**Crystals that contain silicon: calculated minimum direct gaps**

This table holds the minimum direct gaps that I calculated for 10 crystals that contain silicon. The calculations were done with PBE in GPAW. For the structures, I used those obtained earlier by relaxation with PBEsol. I derived the mean atomic mass from each formula. It is not a calculated result.

| crystal | mean atomic mass (u) | minimum direct gap (eV) |
|---|---|---|
| Si3Ge5 (P3m1) | 55.9 | 0.3 |
| MgSiN2 (P-6m2) | 20.1 | 0.6 |
| Si5Ge (Imm2) | 35.5 | 1.0 |
| SiPbS4 (I-4) | 60.6 | 1.0 |
| SiGe3O8 (C2/m) | 31.2 | 2.3 |
| SiPbO4 (I-4) | 49.9 | 2.4 |
| Si2GeSnO8 (Immm) | 31.3 | 2.5 |
| GeSiC2 (R3m) | 31.2 | 2.7 |
| HfSiGeSnO8 (I-4m2) | 43.8 | 3.0 |
| LuScSi2O7 (C2) | 35.3 | 4.9 |

I find the largest minimum direct gap for LuScSi2O7 (4.9 eV) and the smallest for Si3Ge5 (0.3 eV). Comparing the mean atomic mass with the minimum direct gap, I find no consistent pattern. I separated the 5 crystals that contain oxygen from the rest. Their mean minimum direct gap is 3.0 eV, that of the rest 1.1 eV.